**Degree of spin polarisation near the Fermi level, net spin moment per atom and density of states near the Fermi level across crystals of four elements**

We calculated degree of spin polarisation near the Fermi level, net spin moment per atom and density of states near the Fermi level for 13 crystals of four elements with PBEsol, using GPAW 26.7.0. The table gives the results.

| crystal | structure | degree of spin polarisation (%) | net moment per atom (μB) | DOS within 0.2 eV of the Fermi level (states/eV per atom) |
|---|---|---|---|---|
| Mn2Ni4PdPt | Pmm2 | 13.25 | 1.134 | 1.0 |
| Fe2Ni2CuPt3 | Pmmm | 55.18 | 1.062 | 0.9 |
| Mn3GaCo3Si | P4mm | 6.91 | 1.038 | 0.8 |
| Fe2CoPt2Ir3 | Pmm2 | 7.77 | 0.923 | 1.1 |
| BaMnSbF | P4/nmm | 2.62 | 0.897 | 0.6 |
| Mn6InSnC2 | P4/mmm | 39.06 | 0.732 | 0.8 |
| KMnCu3S4 | P-43m | 100.00 | 0.333 | 0.6 |
| BaCoPtAs2 | I-4m2 | 8.20 | 0.237 | 0.7 |
| Co3RuSi3Ge | R3 | 41.64 | 0.112 | 0.6 |
| Ba2VGeS6 | P-3m1 | 97.63 | 0.100 | 0.4 |
| CoRu3Si2Ge2 | Pm | 5.53 | 0.068 | 0.7 |
| Al4Co2NiIr | Pmmm | 11.02 | 0.067 | 0.5 |
| TiZnAg2O4 | P-3m1 | 27.42 | 0.066 | 0.7 |

Where the density of states near the Fermi level is higher, the net spin moment per atom is mostly larger as well. One exception is BaCoPtAs2 compared with BaMnSbF: its density of states near the Fermi level is higher (0.7 states/eV per atom against 0.6 states/eV per atom), but its net spin moment per atom is smaller (0.237 μB against 0.897 μB). CoRu3Si2Ge2 is a further exception: its density of states near the Fermi level is higher than that of KMnCu3S4 (0.7 states/eV per atom against 0.6 states/eV per atom), yet its net spin moment per atom is smaller (0.068 μB against 0.333 μB).